The table below lists the band gap, volume per atom and density of 16 crystals of space group R3m, all calculated with r2SCAN+rVV10 in the unnamed code.

```
crystal     band gap (eV)  volume per atom (Å³)  density (g/cm³)
Si4Ge                0.68                20.494             3.00
Mg4CdSe2S3           2.69                24.364             3.16
Si4Sn                0.21                22.666             3.39
CdZnS2               1.76                22.074             4.55
InS                  1.21                26.318             4.63
SiPbP2               0.51                26.100             4.73
MoS2                 1.02                18.034             4.91
Ga5Sb3P2             0.00                25.010             5.15
SiPbAs2              0.16                28.978             5.52
AlInBiP              0.00                28.413             5.58
SiPbSb2              0.00                35.308             5.63
MoSeS                0.94                19.275             5.94
MoTeS                0.60                21.449             6.60
SiPbBi2              0.00                34.175             7.94
HfSiSnC              0.00                17.169             8.16
CoNiPtSi3            0.00                13.381             8.21
```

Splitting the table helps: the 6 crystals that contain sulfur average 1.37 eV in band gap, while the others average 0.16 eV. On the whole, the density decreases as the band gap increases. Check MoTeS and Ga5Sb3P2 for yourself. MoTeS has the larger band gap (0.60 eV, against 0.00 eV for Ga5Sb3P2), yet its density (6.60 g/cm³) is higher than that of Ga5Sb3P2 (5.15 g/cm³). Likewise, MoS2 and Si4Sn do not follow the tendency. For MoS2 we find a band gap of 1.02 eV and a density of 4.91 g/cm³, for Si4Sn a band gap of 0.21 eV and a density of 3.39 g/cm³. So MoS2 has the larger band gap, while its density is higher.